**Calculated degree of spin polarisation near the Fermi level and maximum atomic spin moment of crystals that contain vanadium**

For this exercise we take 8 crystals that contain vanadium and tabulate their degree of spin polarisation near the Fermi level and maximum atomic spin moment, values that were calculated with PBE+D3(BJ) using GPAW 26.7.0. Note that the column for the mean atomic mass comes from the formula alone and not from the calculations.

```json
[
  {"crystal": "VPt2Se6", "structure": "P-3m1", "degree of spin polarisation (%)": 66, "max. spin moment of an atom (μB)": 1.445, "mean atomic mass (u)": 102},
  {"crystal": "VBiSe4", "structure": "P2/m", "degree of spin polarisation (%)": 46, "max. spin moment of an atom (μB)": 0.653, "mean atomic mass (u)": 96},
  {"crystal": "VSbAs2Br2", "structure": "P-6m2", "degree of spin polarisation (%)": 26, "max. spin moment of an atom (μB)": 0.776, "mean atomic mass (u)": 80},
  {"crystal": "NbVAs2Br2", "structure": "Cm", "degree of spin polarisation (%)": 33, "max. spin moment of an atom (μB)": 0.719, "mean atomic mass (u)": 76},
  {"crystal": "VPtS4", "structure": "C2/m", "degree of spin polarisation (%)": 75, "max. spin moment of an atom (μB)": 1.126, "mean atomic mass (u)": 62},
  {"crystal": "TaVSnS6", "structure": "P312", "degree of spin polarisation (%)": 59, "max. spin moment of an atom (μB)": 1.211, "mean atomic mass (u)": 60},
  {"crystal": "LaVS4", "structure": "P2/m", "degree of spin polarisation (%)": 89, "max. spin moment of an atom (μB)": 1.592, "mean atomic mass (u)": 53},
  {"crystal": "NbVS4", "structure": "Pm", "degree of spin polarisation (%)": 37, "max. spin moment of an atom (μB)": 0.824, "mean atomic mass (u)": 45}
]
```

The degree of spin polarisation near the Fermi level is highest for LaVS4, at 89 %, and lowest for VSbAs2Br2, at 26 %. As a rule, though not without exceptions, a larger maximum atomic spin moment goes together with a higher degree of spin polarisation near the Fermi level in this table. VSbAs2Br2 and VBiSe4 go against this tendency. VSbAs2Br2 has the larger maximum atomic spin moment (0.776 μB against 0.653 μB), yet its degree of spin polarisation near the Fermi level is lower: 26 % against 46 %. If we split the table, the 4 crystals that contain sulfur come to a mean degree of spin polarisation near the Fermi level of 65 %, and the remaining ones to 43 %.